We start from a table of 9 crystals that contain selenium. The columns give the minimum direct gap, formation energy, density and minimum optical phonon frequency, which were obtained from PBE calculations run in VASP.

| crystal | minimum direct gap (eV) | formation energy (eV/atom) | density (g/cm³) | min. optical phonon at Γ (cm⁻¹) |
|---|---|---|---|---|
| Ca2SeS (P-6m2) | 2.801 | -1.96 | 2.6 | 100 |
| NbCu3Se4 (P-43m) | 1.811 | -0.53 | 5.3 | 72 |
| NaAu3Se2 (P-3m1) | 1.226 | -0.31 | 7.6 | -39 |
| ZrCdSeC (P3m1) | 1.122 | 0.03 | 5.2 | 72 |
| CaZrSeC (P3m1) | 1.083 | -0.49 | 3.5 | 103 |
| MgCd2Se3 (I-4m2) | 1.075 | -0.83 | 4.7 | 41 |
| Pb5Te4Se (C2/m) | 0.745 | -0.44 | 7.9 | 22 |
| In2HgSe4 (I-4) | 0.623 | -0.46 | 5.8 | 43 |
| Pb3SeS2 (P-3m1) | 0.473 | -0.55 | 7.5 | 34 |

Here the two properties run against each other: where the density is higher, the minimum optical phonon frequency is usually lower. An exception appears with NbCu3Se4 and MgCd2Se3. Although NbCu3Se4 has the higher density (5.3 g/cm³ against 4.7 g/cm³), its minimum optical phonon frequency of 72 cm⁻¹ is higher than the 41 cm⁻¹ of MgCd2Se3. Compare NaAu3Se2 and Pb3SeS2. Their density is nearly the same (7.6 g/cm³ and 7.5 g/cm³), but their minimum optical phonon frequency differs clearly: -39 cm⁻¹ against 34 cm⁻¹. The minimum optical phonon frequency ranges from -39 cm⁻¹ for NaAu3Se2 up to 103 cm⁻¹ for CaZrSeC. Measured volumes are usually a bit smaller than those from PBE, and measured densities a bit higher. Before going on, check the phonon frequencies for negative values. A negative value here means the frequency is imaginary, and that in turn means the structure is not stable in this form.